This table holds calculated minimum direct gaps for 15 crystals that contain selenium. The method was mBJ, run in VASP. The geometries were not relaxed in these runs. They had been relaxed with PBEsol before. The mean atomic mass comes from the formula alone. No calculation is needed for it.

```
crystal	structure	minimum direct gap (eV)	mean atomic mass (u)
HfSe2	P4_2/nmc	0.953	112.1
Pt4Se3S5	Cm	1.419	98.1
CdSe	wurtzite	2.024	95.7
KLiTa2Se6	R3	0.645	88.2
MgCd3Se4	P-43m	2.410	84.7
Cd2SeS	R3m	2.119	84.0
Ge6TeSe3S2	P1	0.379	72.0
SiSe2	I-42d	3.197	62.0
SrLi4Se2I2	P4/mmm	2.934	58.6
Co2GeSeS2	P2_1	0.625	55.6
MgZn3Se2S2	Cm	3.119	55.3
Na2ZnSe2	Ibam	3.721	53.9
Mg4TeSe2S	Pmm2	3.165	51.9
MgZnSeS	P3m1	3.293	50.2
RbNaSeO4	P-3m1	6.477	35.9
```

In most pairs of crystals, the one with the larger minimum direct gap has the lower mean atomic mass. MgCd3Se4 and Co2GeSeS2 break the tendency. With 2.410 eV, the minimum direct gap of MgCd3Se4 is larger than the 0.625 eV of Co2GeSeS2. Its mean atomic mass, 84.7 u, is higher than the 55.6 u of Co2GeSeS2. Pt4Se3S5 and Ge6TeSe3S2 form another exception. Pt4Se3S5 has the larger minimum direct gap, 1.419 eV against 0.379 eV. Its mean atomic mass is nonetheless higher, 98.1 u against 72.0 u. RbNaSeO4 has the largest minimum direct gap in the table, at 6.477 eV. Ge6TeSe3S2 has the smallest, at 0.379 eV.